## Computed effective electron mass and lattice parameter a for crystals of space group R3 that contain oxygen

In the following table, 19 crystals of space group R3 that contain oxygen are compared by their effective electron mass and lattice parameter a, as calculated with PBEsol in SIESTA.

```
crystal     electron mass (mₑ)   a (Å)
BaSrScBiO6               0.618  5.9097
MgZn3Cd2O6               0.139  5.8356
La2CdNiO6                1.554  5.7890
Mg2Zn3CdO6               0.203  5.7754
LiZr2BiO6                0.689  5.6295
KLiNb2O6                 1.081  5.5399
Y3AlO6                   0.550  5.5370
GaIn3O6                  0.157  5.4361
LaAl2SbO6                0.425  5.3590
NaLiTa2O6                2.357  5.3523
ScAlIn2O6                0.291  5.3243
ScGa2InO6                0.279  5.2523
Li2TaNbO6                1.198  5.2061
Li2TaSbO6                0.685  5.1718
ScAl2InO6                0.413  5.1535
LuAlGa2O6                0.310  5.1334
AlGa2InO6                0.246  5.1132
ScAlGa2O6                0.362  5.0484
MgZnGe2O6                0.271  5.0131
```

Within this set, the effective electron mass does not follow the lattice parameter a in any recognizable way. Separating the 3 crystals that contain cadmium from the rest gives mean lattice parameter a values of 5.8000 Å and 5.3237 Å respectively.